## The volume per atom and density of crystals of space group Cmce

The following table contains the volume per atom and density of 8 crystals of space group Cmce. These values were obtained by calculation with PBE+D3(BJ), run in VASP. No calculation was needed for the mean atomic mass, which was derived from the formula of each crystal.

| crystal | volume per atom (Å³) | mean atomic mass (u) | density (g/cm³) |
|---|---|---|---|
| F | 16.1 | 19.00 | 2.0 |
| LiP2 | 15.0 | 22.96 | 2.5 |
| CS2 | 25.4 | 25.38 | 1.7 |
| Cl | 27.2 | 35.45 | 2.2 |
| Ga | 19.4 | 69.72 | 6.0 |
| As | 21.8 | 74.92 | 5.7 |
| Br | 31.2 | 79.90 | 4.3 |
| I | 39.8 | 126.90 | 5.3 |

The density and the mean atomic mass generally rose together: a higher density mostly went with a higher mean atomic mass. One exception was Ga, whose density of 6.0 g/cm³ was higher than the 4.3 g/cm³ of Br, while its mean atomic mass, 69.72 u, was lower than that of Br, 79.90 u. The lower density of Br compared with Ga came from packing, not mass. Its atoms took up more room (31.2 Å³ against 19.4 Å³), while their mean mass was in fact the higher. The highest density in the table was that of Ga (6.0 g/cm³), and the lowest was that of CS2 (1.7 g/cm³).